Using PBE0 in PySCF, we calculated the band gaps of 7 crystals that contain antimony, and the results are collected in the table below. Before any of these values were calculated, the structures were relaxed using r2SCAN. The mean atomic mass needs no calculation of this kind, as it follows from the formula alone.

```
crystal,structure,band gap (eV),mean atomic mass (u)
InSb,zinc blende,0.72,118.29
Ga2SbAs,P-4m2,1.12,84.03
Ga2In2SbAsP2,Pm,1.21,78.46
AlGaIn2Sb4,P-4m2,1.35,101.67
Al3GaSb4,P-43m,1.75,79.71
Al3GaSb2As2,Cmm2,1.78,68.00
TiCoSb,half-Heusler,2.17,76.19
```

On the whole, crystals with a higher mean atomic mass have a smaller band gap, though the rule is not strict. The trend is not without exceptions. The mean atomic mass of AlGaIn2Sb4 is higher than that of Ga2SbAs, 101.67 u compared with 84.03 u, but the band gap of AlGaIn2Sb4 is larger: 1.35 eV against 1.12 eV. Those 3 crystals that contain indium come out at 1.09 eV for the mean band gap, and the remaining crystals at 1.71 eV. TiCoSb has the largest band gap in the table, 2.17 eV, and InSb the smallest band gap, 0.72 eV.